For 13 crystals of space group Pmm2, the mean nearest-neighbour distance and density were calculated with MACE-MPA-0 using MACE, and the results are collected below. The column for the mean atomic mass is taken from the formula rather than from the calculations.

\begin{tabular}{lrrr}
\hline
crystal & mean nearest-neighbour distance (Å) & density (g/cm³) & mean atomic mass (u) \\
\hline
Hf3Zn & 2.996 & 12.18 & 150 \\
ScGeBiTe2Se2 & 2.762 & 5.91 & 106 \\
Ni2AuPd & 2.646 & 12.39 & 105 \\
FeNi2Ir & 2.543 & 12.42 & 91 \\
NbWSiC & 2.304 & 9.79 & 79 \\
Al5GaSb6 & 2.686 & 4.33 & 78 \\
ZrWC2 & 2.219 & 10.66 & 75 \\
YInSeO & 2.505 & 4.24 & 75 \\
MgSnSeC & 2.271 & 4.72 & 58 \\
AlBiO3 & 2.025 & 7.31 & 57 \\
ZrHfSn2O8 & 1.996 & 4.15 & 53 \\
Al3GaAsP3 & 2.393 & 3.10 & 40 \\
Si11Ge & 2.369 & 2.56 & 32 \\
\hline
\end{tabular}

Hf3Zn has the largest mean nearest-neighbour distance in the table, at 2.996 Å, and ZrHfSn2O8 the smallest, at 1.996 Å. The mean nearest-neighbour distance mostly rises along with the mean atomic mass. It does not hold for ZrWC2 and Al3GaAsP3. Here the crystal with the higher mean atomic mass, ZrWC2 (75 u against 40 u), is also the one whose mean nearest-neighbour distance is smaller (2.219 Å against 2.393 Å).